**Results table: mean nearest-neighbour distance and surface energy of films that contain palladium**

Below are 10 films that contain palladium with their mean nearest-neighbour distance and surface energy, as calculated using MACE 0.3.16 with MACE-MPA-0.

| crystal | crystal structure | film | mean nearest-neighbour distance (Å) | surface energy (J/m²) |
|---|---|---|---|---|
| Mg2ZnPd(110) | Heusler | 9.1 Å | 2.75 | 0.84 |
| CaPd2As2(100) | I4/mmm | 6.4 Å | 2.62 | 0.74 |
| CaPd2Ge2(100) | I4/mmm | 6.5 Å | 2.62 | 0.88 |
| AlPd(110) | P2_13 | 6.9 Å | 2.54 | 1.58 |
| NiPd(001) | C2/m | 8.6 Å | 2.51 | 1.74 |
| Ni3Pd(110) | Pmmm | 4.1 Å | 2.47 | 1.58 |
| PdAs2(001) | Pa-3 | 9.0 Å | 2.46 | 0.67 |
| PdSi(001) | P4/nmm | 15.1 Å | 2.46 | 1.21 |
| TiPdSi2(010) | Pmc2_1 | 14.3 Å | 2.45 | 1.36 |
| NiPdSiGe(100) | Pmn2_1 | 6.9 Å | 2.37 | 1.31 |

Across these crystals, mean nearest-neighbour distance shows no clear dependence on surface energy.